## Calculated bulk modulus, maximum zone-centre phonon frequency without LO shift, minimum optical phonon frequency and mean nearest-neighbour distance of crystals that contain gold

The data set covers 9 crystals that contain gold. For each of them the bulk modulus, maximum zone-centre phonon frequency without LO shift, minimum optical phonon frequency and mean nearest-neighbour distance were calculated in LAMMPS 22 Jul 2025 with EAM, and the results are listed in the table.

\begin{tabular}{lrrrrr}
\hline
crystal & structure & bulk modulus (GPa) & max. phonon at Γ, no LO shift (cm⁻¹) & min. optical phonon at Γ (cm⁻¹) & mean nearest-neighbour distance (Å) \\
\hline
CoAu3 & Cu3Au type & 180 & 160.8 & 84.8 & 2.80 \\
FeAu3 & C2/m & 176 & 184.9 & 62.5 & 2.75 \\
Au4Pd & C2/m & 172 & 143.7 & 61.2 & 2.84 \\
AgAu2Pt & P2/m & 157 & 172.4 & 31.9 & 2.79 \\
Ag2Au3Pt & P4mm & 140 & 162.7 & 38.6 & 2.82 \\
Ni3Au & Pmmm & 137 & 260.4 & 90.1 & 2.53 \\
Ni2Au & C2/m & 130 & 236.1 & 54.0 & 2.60 \\
Cu3Ag3Au2 & P4mm & 126 & 201.1 & 74.7 & 2.69 \\
Mg3Au8Pd & P-4m2 & 121 & 220.7 & 18.8 & 2.80 \\
\hline
\end{tabular}

Across the table, crystals with a higher maximum zone-centre phonon frequency without LO shift tend to have a lower bulk modulus, although the trend is not strict. One departure from this trend is FeAu3: its maximum zone-centre phonon frequency without LO shift of 184.9 cm⁻¹ is higher than that of Ag2Au3Pt (162.7 cm⁻¹), yet its bulk modulus, 176 GPa, is higher than the 140 GPa of Ag2Au3Pt.

Although the maximum zone-centre phonon frequency without LO shift of CoAu3 is close to that of Ag2Au3Pt, at 160.8 cm⁻¹ compared with 162.7 cm⁻¹, the two crystals have clearly different bulk moduli, 180 GPa for CoAu3 and 140 GPa for Ag2Au3Pt. Among the crystals listed, the highest bulk modulus belongs to CoAu3 (180 GPa) and the lowest bulk modulus to Mg3Au8Pd (121 GPa).